Calculated with rev-vdW-DF2 in CP2K: minimum optical phonon frequency, density and mean nearest-neighbour distance of 11 crystals of space group Pmm2. Unlike the other columns, the mean atomic mass needs no calculation. The formula fixes it.

| crystal | min. optical phonon at Γ (cm⁻¹) | density (g/cm³) | mean nearest-neighbour distance (Å) | mean atomic mass (u) |
|---|---|---|---|---|
| SrCaAsI | 32 | 3.077 | 2.94 | 82.38 |
| Al3InSbP3 | 65 | 3.515 | 2.46 | 51.31 |
| Si2GeSn | 75 | 4.135 | 2.48 | 61.88 |
| SrPbPI | -28 | 4.171 | 2.91 | 113.17 |
| BaPbPI | -34 | 4.278 | 3.00 | 125.60 |
| SrPbAsI | -28 | 4.356 | 2.97 | 124.16 |
| BaPbAsI | -32 | 4.436 | 3.06 | 136.59 |
| ZrSiC2 | 165 | 4.709 | 1.85 | 35.83 |
| ZnSnAsP | -50 | 4.835 | 2.47 | 72.50 |
| NbWMo2S8 | 31 | 5.462 | 2.43 | 60.43 |
| TiNbW2Si4 | 50 | 8.526 | 2.60 | 77.60 |

- Minimum optical phonon frequency and mean atomic mass tend to move in opposite directions. A higher minimum optical phonon frequency usually comes with a lower mean atomic mass.
- SrPbAsI and ZnSnAsP go against this. SrPbAsI has the higher minimum optical phonon frequency (-28 cm⁻¹ against -50 cm⁻¹), yet its mean atomic mass is higher: 124.16 u against 72.50 u.
- Split the table into the 3 crystals that contain silicon and the rest. The mean minimum optical phonon frequency is 97 cm⁻¹ in the first group and -6 cm⁻¹ in the second.

In this table, a negative frequency marks an imaginary mode. Such a mode means that the structure is not stable in this form. Whether every one of these crystals can be made is not shown by such calculations. Some are known only on paper.